The table lists the defect formation energy, outward shift of the neighbours and maximum shift of a host atom of 13 point defects in crystals that contain titanium. All values were calculated with PET-OMat-S in UPET.

```
crystal	crystal structure	defect	defect formation energy (eV)	mean outward shift of neighbours (Å)	max. shift of a host atom (Å)
TiTaNb2C2	P3m1	Ti vacancy, cell of 23 atoms	4.76	0.08	0.09
HfTi5W2C8	C2/m	W vacancy, cell of 31 atoms	3.90	0.03	0.05
TiMo3N4	P6_3/mmc	Mo-on-Ti antisite, cell of 32 atoms	2.03	0.02	0.03
TiVGe4	F222	Ti-on-V antisite, cell of 36 atoms	-0.79	0.02	0.03
Ti4As3	I-43d	As-on-Ti antisite, cell of 28 atoms	0.91	0.01	0.22
NaTi2O4	spinel	Na vacancy, cell of 27 atoms	1.59	-0.01	0.06
TiVSi4	P2/c	Si vacancy (next to 5 Si, 2 Ti and 3 V), cell of 23 atoms	2.02	-0.03	0.15
Ti2TaNbAl12	Pmmm	Al vacancy (site 6 of 6), cell of 31 atoms	2.23	-0.04	0.09
TiCrC2	R-3m	Cr-on-Ti antisite, cell of 28 atoms	2.08	-0.04	0.15
TiW2	Cmmm	W vacancy (site 3 of 3), cell of 35 atoms	3.06	-0.06	0.10
TiPtSi2	Pm	Pt vacancy (next to 2 Pt, 6 Si and 2 Ti), cell of 31 atoms	2.83	-0.07	0.22
TiTaSiGe	Pmm2	Si vacancy (8-fold site), cell of 31 atoms	2.12	-0.07	0.32
ZrTiO4	Pnc2	Ti-on-Zr antisite, cell of 24 atoms	1.43	-0.09	0.15
```

- The Ti vacancy in TiTaNb2C2 has the largest outward shift of the neighbours of the table, 0.08 Å. The Ti-on-Zr antisite in ZrTiO4 has the smallest, -0.09 Å.
- The outward shift of the neighbours and the maximum shift of a host atom tend to move in opposite directions. This holds for most entries.
- The As-on-Ti antisite in Ti4As3 does not fit this pattern when set beside the W vacancy in TiW2. Its outward shift of the neighbours is larger, 0.01 Å against -0.06 Å. Its maximum shift of a host atom is larger, 0.22 Å against 0.10 Å.
- Split the table into the 3 crystals that contain carbon and the others. The mean outward shift of the neighbours is 0.02 Å in the first group. It is -0.03 Å in the second.

The energies are for neutral defects. The pure elements serve as the source and sink of exchanged atoms.